Calculated formation energy, volume per atom and maximum atomic spin moment of crystals that contain hafnium

For 14 crystals that contain hafnium, the formation energy, volume per atom and maximum atomic spin moment were calculated with PBE using VASP, and the results are collected below. The mean atomic mass was obtained from the formula of each crystal, not calculated.

| crystal | formation energy (eV/atom) | mean atomic mass (u) | volume per atom (Å³) | max. spin moment of an atom (μB) |
|---|---|---|---|---|
| Hf2VMoN4 (P4mm) | -1.13 | 69.99 | 10.8 | 1.3 |
| Hf3Mn8Al (R3m) | -0.22 | 83.50 | 13.6 | 1.3 |
| HfV2Au4Si4 (Immm) | -0.15 | 107.33 | 16.7 | 0.0 |
| Hf3Co3SiGe2 (P2_1/m) | -0.71 | 98.40 | 15.0 | 0.1 |
| HfFe2SnSb (I4mm) | 0.14 | 106.13 | 19.2 | 2.6 |
| Hf5CoBi3 (P6_3/mcm) | -0.17 | 175.37 | 21.8 | 0.0 |
| Li2HfCoP2 (P-4m2) | -0.71 | 52.21 | 16.3 | 1.1 |
| HfRuSn2O6 (Fm-3m) | -1.67 | 61.30 | 13.2 | 1.4 |
| Hf5FeBi3 (P6_3/mcm) | -0.13 | 175.03 | 22.0 | 0.0 |
| Hf9Cr3WAs (P6_3/mmc) | -0.17 | 144.37 | 19.3 | 0.0 |
| HfCoSn (P-62c) | -0.43 | 118.71 | 17.4 | 0.0 |
| HfVB2 (P6_3/mmc) | -0.62 | 62.76 | 11.9 | 0.0 |
| HfMnIr2B2 (P-62m) | -0.66 | 106.58 | 12.0 | 2.1 |
| LiHfFeO4 (I-4m2) | -2.40 | 43.61 | 11.6 | 3.8 |

Crystals with a higher formation energy tend to have a larger volume per atom as well. HfVB2 runs against this trend: its formation energy is higher than that of Hf3Co3SiGe2 (-0.62 eV/atom against -0.71 eV/atom), yet its volume per atom is smaller (11.9 Å³ against 15.0 Å³). Of all entries, Hf5FeBi3 has the largest volume per atom, at 22.0 Å³, and Hf2VMoN4 the smallest volume per atom, at 10.8 Å³. The mean volume per atom is 13.1 Å³ among the 3 crystals that contain vanadium and 16.5 Å³ among the rest.